## Point defects in crystals that contain oxygen: outward shift of the neighbours, gap between filled and empty levels and maximum shift of a host atom

The table holds the outward shift of the neighbours, gap between filled and empty levels and maximum shift of a host atom of 7 point defects in crystals that contain oxygen. All values are my own calculations with PBEsol, run in CP2K.

```
crystal    crystal structure                                      defect  mean outward shift of neighbours (Å)  gap between filled and empty levels (eV)  max. shift of a host atom (Å)
ZrHf3O8                I-42m  Hf vacancy (site 1 of 2), cell of 23 atoms                                  0.28                                       0.0                           0.37
InCu7O4                 C2/m  Cu vacancy (site 2 of 4), cell of 23 atoms                                  0.07                                       0.0                           0.14
InAgPt3O8                R3m   O vacancy (site 2 of 4), cell of 25 atoms                                 -0.06                                       0.1                           0.06
Ta2O5                   Pbam   O vacancy (site 1 of 3), cell of 27 atoms                                  0.00                                       0.2                           0.24
Si3GeO8                   P1   O vacancy (site 2 of 8), cell of 23 atoms                                 -0.19                                       4.0                           0.46
Hf3GeO8                   C2   O vacancy (site 4 of 4), cell of 23 atoms                                 -0.29                                       4.0                           0.38
SiO2                  P3_221                 O vacancy, cell of 26 atoms                                 -0.29                                       5.9                           0.41
```

Crystals with a larger gap between filled and empty levels mostly have a smaller outward shift of the neighbours, though not without exceptions. The O vacancy in Ta2O5 does not fit this: its gap between filled and empty levels is larger than that of the O vacancy in InAgPt3O8 (0.2 eV against 0.1 eV), yet its outward shift of the neighbours is larger (0.00 Å against -0.06 Å).